We calculated the bulk modulus and volume per atom of 17 crystals of space group R-3c with PET-MAD-S 1.6 as implemented in UPET 0.3.1, and the values are collected in the table. The values of mean atomic mass were taken from the formulas and were not part of the computed results.

\begin{tabular}{lrrr}
\hline
crystal & bulk modulus (GPa) & volume per atom (Å³) & mean atomic mass (u) \\
\hline
Al2O3 & 239 & 8.51 & 20 \\
Ga2O3 & 222 & 9.66 & 37 \\
SO3 & 208 & 7.63 & 20 \\
TaAgO3 & 200 & 12.03 & 67 \\
Sc2O3 & 181 & 11.66 & 28 \\
In2O3 & 172 & 12.74 & 56 \\
SeO3 & 148 & 9.44 & 32 \\
TeO3 & 113 & 11.55 & 44 \\
MgSiO3 & 112 & 10.48 & 20 \\
MgGeO3 & 110 & 10.87 & 29 \\
WSbAs3 & 90 & 21.50 & 106 \\
Al2Se3 & 83 & 20.57 & 58 \\
ScBS3 & 77 & 19.29 & 30 \\
Cu2AgSn3 & 77 & 20.17 & 99 \\
ScBSe3 & 63 & 22.49 & 59 \\
Al2Te3 & 60 & 27.23 & 87 \\
WO3 & 51 & 13.26 & 58 \\
\hline
\end{tabular}

When the crystals were compared pairwise, the one with the higher bulk modulus usually had the smaller volume per atom. An exception was TaAgO3, whose bulk modulus of 200 GPa exceeded the 112 GPa of MgSiO3, while its volume per atom of 12.03 Å³ was larger than the 10.48 Å³ of MgSiO3. A mean bulk modulus of 160 GPa was found for the 11 crystals that contain oxygen, against 75 GPa for the others.